Fermi velocity and minimum optical phonon frequency for crystals of space group P4/mmm

Given below: Fermi velocity and minimum optical phonon frequency of 12 crystals of space group P4/mmm. All values were calculated with LDA, using SIESTA.

| crystal | mean Fermi velocity (×10⁵ m/s) | min. optical phonon at Γ (cm⁻¹) |
|---|---|---|
| Co2NiSn | 1.516 | 130.1 |
| Mn2FeNi | 2.075 | 215.2 |
| MnFe2Co | 2.950 | 98.0 |
| Fe2CoPd | 3.409 | 135.5 |
| Ta2CuW | 3.426 | 105.2 |
| TiNiSi2 | 4.245 | 61.5 |
| AlCuPt2 | 6.064 | 97.7 |
| InAuPd2 | 6.370 | 108.8 |
| ZrWC2 | 7.550 | 169.4 |
| SrAgO2 | 8.024 | 89.9 |
| Al2NiCu | 9.540 | 155.8 |
| LiZn | 11.043 | 415.4 |

In this table, minimum optical phonon frequency and Fermi velocity show no clear relation. Minimum optical phonon frequency: maximum 415.4 cm⁻¹ (LiZn), minimum 61.5 cm⁻¹ (TiNiSi2).